### Crystals that contain zirconium: formation energy, density and mean nearest-neighbour distance

Each of the 16 crystals that contain zirconium in this table has its formation energy, density and mean nearest-neighbour distance given, calculated with PBEsol in VASP.

```
crystal     structure  formation energy (eV/atom)  density (g/cm³)  mean nearest-neighbour distance (Å)
SrZrI2          P-3m1                     −0.7977             6.30                               3.0750
ScZrGaAu        F-43m                     −0.5744             8.84                               2.9072
Zr5Se4           I4/m                     −1.2227             6.64                               2.7549
LaZrAl8          C2/m                     −0.1925             3.82                               2.6728
LaZrCoAu         Amm2                     −0.3026             9.81                               2.6080
Zr2ZnCuSi4      P-4m2                     −0.6034             5.74                               2.5696
Zr2HfTiSi4         Pm                     −0.9334             6.56                               2.5528
ZrZn4Bi2P2     P4/mmm                     −0.0803             6.99                               2.5220
SrZrS2F2         P4mm                     −2.5835             4.89                               2.4734
Zr2CN          P4/mmm                     −1.4964             7.05                               2.3066
ZrNb2Pb3O9       Cmmm                     −2.2388             8.54                               2.1845
ZrNiO3            R-3                     −2.2614             5.92                               2.0359
Zr2HfGeO8        Pmmm                     −3.0332             6.53                               2.0145
Zr2SiGeO8         I-4                     −2.9465             5.63                               1.7897
ZrSi5N8            Pm                     −1.1770             3.55                               1.7532
Zr2SiGeO8          P3                     −2.7666             2.37                               1.7283
```

Crystals with a larger mean nearest-neighbour distance mostly have a higher formation energy too. Compare SrZrI2 and ZrZn4Bi2P2. The mean nearest-neighbour distance of SrZrI2 is larger, 3.0750 Å against 2.5220 Å, but its formation energy is lower: −0.7977 eV/atom against −0.0803 eV/atom. SrZrS2F2 against ZrSi5N8 is another exception. SrZrS2F2 has the larger mean nearest-neighbour distance, 2.4734 Å against 1.7532 Å, yet its formation energy is lower: −2.5835 eV/atom against −1.1770 eV/atom. ZrSi5N8 (mean nearest-neighbour distance 1.7532 Å) and Zr2SiGeO8 (P3) (mean nearest-neighbour distance 1.7283 Å) are nearly level in mean nearest-neighbour distance. In formation energy they differ clearly, −1.1770 eV/atom against −2.7666 eV/atom. The mean nearest-neighbour distance ranges from 1.7283 Å for Zr2SiGeO8 (P3) up to 3.0750 Å for SrZrI2.